### Calculated band gap and effective electron mass of crystals that contain bromine

I have now computed band gap and effective electron mass for 14 crystals that contain bromine with r2SCAN, running Quantum ESPRESSO, and the results are collected in the following table. The starting point was a set of structures relaxed earlier with PBEsol. The column of mean atomic mass is derived from the formula of each crystal rather than calculated.

```
crystal             mean atomic mass (u)  band gap (eV)  electron mass (mₑ)
BaBrF (P4/nmm)                        79          5.309                0.50
Cs3BrCl2 (Immm)                       92          5.056                0.39
RbK5Br6 (C2/m)                        63          4.997                0.38
NaBr (rock salt)                      51          4.941                0.32
CsBr (rock salt)                     106          4.911                0.37
NaBrO3 (P2_13)                        30          4.909                2.07
RbBr (rock salt)                      83          4.846                0.37
Sr2H2BrCl (P4mm)                      49          4.376                0.51
CsCdBr3 (P6_3/mmc)                    97          3.436                0.33
Na6BrClO2 (Fm-3m)                     29          2.591                0.35
Na3BrO (Pm-3m)                        33          2.521                0.32
K3AgBr4 (Pm-3m)                       68          1.996                0.32
NaAgBr2 (P4/mmm)                      73          1.498                0.24
KAg3Br4 (Pm-3m)                       85          1.308                0.23
```

I see a general tendency for a larger effective electron mass to go with a larger band gap. The trend fails for Sr2H2BrCl and NaBr. Sr2H2BrCl leads in effective electron mass, 0.51 mₑ to 0.32 mₑ, and yet its band gap of 4.376 eV is smaller than the 4.941 eV of NaBr.

I find the largest effective electron mass for NaBrO3, at 2.07 mₑ, and the smallest effective electron mass for KAg3Br4, at 0.23 mₑ. Among the crystals that contain oxygen, 3 in all, the effective electron mass averages 0.91 mₑ, against 0.36 mₑ for the others.